For 12 point defects in crystals that contain niobium, density of states near the Fermi level and change in volume per atom were calculated with r2SCAN+D3(BJ)-ATM in the unnamed code and are given in the table.

| crystal | crystal structure | defect | DOS within 0.4 eV of the Fermi level (states/eV per atom) | change in volume (%) |
|---|---|---|---|---|
| HfNbCN | R3m | 14.3% Zr | 0.3 | 0.3 |
| Nb2CN | P-6m2 | B-doped, cell of 48 atoms | 0.5 | 0.5 |
| NbMoSe2S2 | P-6m2 | 12.5% Bi | 0.5 | 2.3 |
| Hf3TaNb2N6 | P3m1 | 5.56% S | 0.3 | 2.5 |
| NbSiC2 | P6_3mc | P-doped, cell of 32 atoms | 0.4 | 2.3 |
| Nb3S4 | P6_3/m | Te-doped, cell of 28 atoms | 0.4 | 3.6 |
| NbWSi2C4 | P3m1 | B-doped, cell of 32 atoms | 0.3 | 0.9 |
| NbO | Pm-3m | S-doped, cell of 24 atoms | 0.4 | 4.1 |
| NbS2 | CdI2 type | 2.78% Se | 0.5 | 0.6 |
| NbB2 | P6/mmm | Mo-doped, cell of 24 atoms | 0.3 | -0.7 |
| NbRu3 | Cu3Au type | 25% Zr | 1.1 | 1.5 |
| NbMoN2 | Pmm2 | 25% C | 0.2 | 0.9 |

Of the crystals listed, S-doped NbO had the largest change in volume per atom, 4.1 %, and Mo-doped NbB2 the smallest change in volume per atom, -0.7 %. In this set, density of states near the Fermi level and change in volume per atom appeared unrelated.